Calculated values of maximum atomic spin moment and gap between filled and empty levels for point defects in crystals that contain oxygen

Using revPBE in SIESTA, we calculated the maximum atomic spin moment and gap between filled and empty levels of 7 point defects in crystals that contain oxygen, which the table below summarizes. The calculations start from structures previously relaxed with LDA.

```
crystal    crystal structure                                      defect  max. spin moment of an atom (μB)  gap between filled and empty levels (eV)
MgZnO2                  R-3m                  Cu-doped, cell of 28 atoms                               0.6                                       0.0
Ti2NbVO8                  Cm                  Co-doped, cell of 36 atoms                               1.8                                       0.0
Li2MnO3                 C2/m                  Pt-doped, cell of 36 atoms                               3.1                                       0.1
MgTiBi2O6                 R3  Bi vacancy (site 2 of 2), cell of 29 atoms                               0.2                                       0.0
TaSbO5                    Pm            H interstitial, cell of 29 atoms                               0.9                                       1.1
MgSiO3                  C2/m                   N-doped, cell of 30 atoms                               0.7                                       0.7
Mg2TiGeO6                 R3                  Bi-doped, cell of 40 atoms                               0.2                                       0.3
```

For the 3 crystals that contain titanium, the mean gap between filled and empty levels is 0.1 eV. The remaining crystals average 0.5 eV. Across these crystals, the gap between filled and empty levels does not follow the maximum atomic spin moment in any clear way.